For 6 crystals with the zinc-blende structure that contain tellurium, the density, lattice parameter a and band gap were calculated with HSE06 using VASP, and the results are collected in the table below. Unlike the other columns, the mean atomic mass was not calculated. It is fixed by the formula of each crystal.

\begin{tabular}{lrrrr}
\hline
crystal & density (g/cm³) & a (Å) & mean atomic mass (u) & band gap (eV) \\
\hline
CaTe & 3.11 & 7.0976 & 83.8 & 3.84 \\
HgTe & 7.69 & 6.5677 & 164.1 & 0.00 \\
CdTe & 5.64 & 6.5626 & 120.0 & 1.50 \\
ZnTe & 5.53 & 6.1439 & 96.5 & 2.17 \\
PdTe & 7.32 & 5.9660 & 117.0 & 0.00 \\
BeTe & 5.09 & 5.6282 & 68.3 & 2.68 \\
\hline
\end{tabular}

The series ZnTe 2.17 eV, CdTe 1.50 eV, HgTe 0.00 eV differs in one element only, taken successively down its group. Along it, the band gap falls each time. On the whole, the density is lower where the band gap is larger.